Computed electron affinity and ionisation energy across films with (110) faces

This table covers 11 films with (110) faces. It shows electron affinity and ionisation energy. Each value is an r2SCAN result from the unnamed code.

| crystal | crystal structure | film | electron affinity (eV) | ionisation energy (eV) |
|---|---|---|---|---|
| BiAsSe(110) | Pnma | 3.5 Å | 4.63 | 5.190 |
| LiF(110) | rock salt | 21.3 Å | 0.61 | 7.566 |
| LiMgBi(110) | half-Heusler | 6.9 Å | 3.20 | 3.285 |
| ScTaO4(110) | P2/c | 3.7 Å | 3.04 | 7.192 |
| Li2ClF(110) | P4/mmm | 21.2 Å | 0.76 | 7.872 |
| BAs(110) | zinc blende | 15.2 Å | 4.75 | 5.275 |
| NiWO4(110) | P2/c | 10.6 Å | 6.17 | 7.782 |
| HfSiO4(110) | I4_1/amd | 4.7 Å | 3.60 | 8.160 |
| GaBi(110) | zinc blende | 9.0 Å | 3.92 | 4.195 |
| Ge(110) | diamond | 10.2 Å, H-capped | 3.43 | 4.454 |
| YPO4(110) | I4_1/amd | 9.7 Å | 2.22 | 7.668 |

Of all the crystals here, NiWO4(110) has the largest electron affinity. Its value is 6.17 eV. The smallest electron affinity is that of LiF(110), 0.61 eV. In this table, ionisation energy and electron affinity show no clear relation. Split the table in two. The 3 crystals that contain lithium average 1.52 eV in electron affinity, the others 3.97 eV.